Surface energy and mean nearest-neighbour distance of films that contain caesium

This table contains calculated values of surface energy and mean nearest-neighbour distance for 10 films that contain caesium. The calculations used PET-OMat-S and were carried out in UPET 0.3.1.

```
crystal           crystal structure    film  surface energy (J/m²)  mean nearest-neighbour distance (Å)
CsRb4Ca2As3(100)             I4/mmm   8.2 Å                   0.24                                 3.31
Cs2Te3(110)                  Cmc2_1  13.7 Å                   0.10                                 3.22
CsKTe3(110)                  Cmc2_1  20.8 Å                   0.12                                 3.18
CsK3Cl4(11-20)                 R-3m   4.6 Å                   0.19                                 3.04
Cs2KScCl6(110)                Fm-3m  11.7 Å                   0.16                                 2.78
Cs2PdPt2Se4(110)               Fmmm  11.4 Å                   0.62                                 2.71
CsMgCl3(11-20)             P6_3/mmc  11.2 Å                   0.14                                 2.70
CsLaSi4(110)                 C222_1   6.7 Å                   0.05                                 2.69
CsCrS2(11-20)                  R-3m   3.7 Å                   0.08                                 2.64
CsFeMoP2(100)                 I-4m2   7.9 Å                   0.92                                 2.58
```

No clear relation between mean nearest-neighbour distance and surface energy is seen in this table. Of all entries, CsRb4Ca2As3(100) has the largest mean nearest-neighbour distance, 3.31 Å, and CsFeMoP2(100) the smallest, 2.58 Å.